## The density and volume per atom of crystals with the rock-salt structure

The following table gives calculated values for 17 crystals with the rock-salt structure: the density and volume per atom, obtained with PBEsol+D3(BJ) in VASP. Of the listed quantities, the mean atomic mass is the one that does not depend on the calculations, since the formula determines it.

| crystal | density (g/cm³) | volume per atom (Å³) | mean atomic mass (u) |
|---|---|---|---|
| BiTe | 8.9 | 31.5 | 168 |
| PbSb | 9.3 | 29.2 | 164 |
| HgTe | 10.5 | 26.0 | 164 |
| LaSb | 6.7 | 32.2 | 130 |
| InTe | 7.2 | 28.1 | 121 |
| TaN | 15.7 | 10.3 | 97 |
| HfN | 14.4 | 11.1 | 96 |
| InAs | 7.2 | 21.8 | 95 |
| SnS | 5.5 | 22.9 | 75 |
| CdO | 8.4 | 12.7 | 64 |
| YS | 5.1 | 19.7 | 60 |
| NbC | 8.1 | 10.8 | 52 |
| ZrB | 6.0 | 14.0 | 51 |
| MnS | 5.0 | 14.4 | 43 |
| NaCl | 2.3 | 20.8 | 29 |
| VH | 6.0 | 7.2 | 26 |
| LiF | 2.8 | 7.7 | 13 |

As a tendency, a larger volume per atom goes with a higher mean atomic mass. A few crystals may depart from it. Not every pair follows the tendency. NaCl has the larger volume per atom (20.8 Å³, compared with 10.3 Å³ for TaN), yet its mean atomic mass is lower (29 u, compared with 97 u). The largest volume per atom belongs to LaSb, at 32.2 Å³. The smallest volume per atom belongs to VH, at 7.2 Å³. If we take only the 3 crystals that contain tellurium, the mean volume per atom is 28.5 Å³. The crystals outside this group give a mean of 16.8 Å³.